Calculated quantities: Grüneisen parameter and Poisson's ratio. Set: 17 crystals of space group P6_3/mmc. Method: PBEsol. Program: VASP 6.6.1.

| crystal | Grüneisen parameter at 300 K | Poisson's ratio |
|---|---|---|
| BaO | 1.135 | 0.39 |
| InCuO2 | 0.571 | 0.38 |
| MoC | 1.295 | 0.36 |
| CuScO2 | 0.397 | 0.36 |
| ZrOs2 | 2.201 | 0.35 |
| HfAlPd2 | 1.920 | 0.34 |
| GaCuO2 | 1.082 | 0.34 |
| YN | 1.270 | 0.33 |
| K3P | 1.397 | 0.30 |
| SrAuSb | 1.429 | 0.26 |
| BaMg2 | 1.267 | 0.24 |
| KNbS2 | 1.260 | 0.24 |
| BaNa2 | 1.061 | 0.23 |
| KZnP | 1.250 | 0.21 |
| MoB2 | 1.251 | 0.20 |
| BaLiSb | 1.064 | 0.20 |
| SrLiP | 1.144 | 0.18 |

The largest value of Poisson's ratio is found for BaO, the smallest for SrLiP. The two values are 0.39 and 0.18. From these data, no systematic connection between Poisson's ratio and Grüneisen parameter can be stated. Of the crystals in the table, 4 contain oxygen. Their mean Poisson's ratio is 0.37, compared with 0.26 for the others.